Table of mean nearest-neighbour distance and formation energy: crystals that contain silver

This table holds calculated mean nearest-neighbour distance and formation energy for 9 crystals that contain silver. The method was PBE, and the program was Quantum ESPRESSO 7.5.

| crystal | mean nearest-neighbour distance (Å) | formation energy (eV/atom) |
|---|---|---|
| Al6Co3Ni2Ag (P-3m1) | 2.474 | -0.42 |
| Ag2H2SO (Pm) | 1.564 | -0.25 |
| KAgPbN2 (P-4m2) | 2.506 | 0.86 |
| Ni2Cu3Ag3 (P-6m2) | 2.472 | 0.28 |
| Ti2Cu2Ag (R3m) | 2.734 | 0.11 |
| Co3Ag3Au2Sn4 (P2/m) | 2.714 | 0.12 |
| LiAgSi2B2 (P-3m1) | 2.250 | 0.14 |
| Cs2TaAgS4 (Fddd) | 2.668 | -1.11 |
| In2AgGe2 (I4_1/amd) | 2.823 | 0.17 |

Mean nearest-neighbour distance and formation energy show no clear relation in this table. The highest formation energy is that of KAgPbN2, at 0.86 eV/atom, and the lowest is that of Cs2TaAgS4, at -1.11 eV/atom.